## Table of mean nearest-neighbour distance and density for crystals of space group Pmm2

The table lists the mean nearest-neighbour distance and density of 14 crystals of space group Pmm2, calculated with r2SCAN in VASP 6.6.1. Unlike the other columns, the mean atomic mass is determined by the composition alone and does not come from the calculations.

<table>
<tr><th>crystal</th><th>mean atomic mass (u)</th><th>mean nearest-neighbour distance (Å)</th><th>density (g/cm³)</th></tr>
<tr><td>CuRu3</td><td>91.69</td><td>2.582</td><td>11.6</td></tr>
<tr><td>TiNiCu6</td><td>60.98</td><td>2.499</td><td>8.5</td></tr>
<tr><td>YScIn2N4</td><td>52.44</td><td>2.309</td><td>6.8</td></tr>
<tr><td>Ba2HgGeO5</td><td>69.76</td><td>2.122</td><td>6.7</td></tr>
<tr><td>TiWSi2O8</td><td>34.66</td><td>1.791</td><td>6.2</td></tr>
<tr><td>B4BiAsP2</td><td>48.64</td><td>2.043</td><td>5.8</td></tr>
<tr><td>In4SbP2N</td><td>82.12</td><td>2.407</td><td>5.5</td></tr>
<tr><td>Zr2AlAgO6</td><td>41.33</td><td>1.989</td><td>5.1</td></tr>
<tr><td>Si3GeSnC3</td><td>38.95</td><td>1.978</td><td>4.6</td></tr>
<tr><td>AlGaIn2SbP3</td><td>67.63</td><td>2.475</td><td>4.5</td></tr>
<tr><td>NaZr2AlO6</td><td>32.84</td><td>1.989</td><td>4.1</td></tr>
<tr><td>LiScTeS</td><td>52.89</td><td>2.516</td><td>3.9</td></tr>
<tr><td>Al4SbAs2P</td><td>51.31</td><td>2.445</td><td>3.6</td></tr>
<tr><td>K2Al2TeSO2</td><td>40.48</td><td>2.198</td><td>3.0</td></tr>
</table>

- The mean nearest-neighbour distance ranges from 1.791 Å for TiWSi2O8 to 2.582 Å for CuRu3.
- For most crystals in the table, a larger mean nearest-neighbour distance is accompanied by a higher mean atomic mass.
- Against this tendency, the mean atomic mass of LiScTeS (52.89 u) is lower than that of In4SbP2N (82.12 u), even though the mean nearest-neighbour distance of LiScTeS (2.516 Å) is larger than that of In4SbP2N (2.407 Å).
- An additional exception is observed when Al4SbAs2P is compared with Ba2HgGeO5. The mean nearest-neighbour distance of Al4SbAs2P is larger (2.445 Å against 2.122 Å), whereas its mean atomic mass (51.31 u) is lower than that of Ba2HgGeO5 (69.76 u).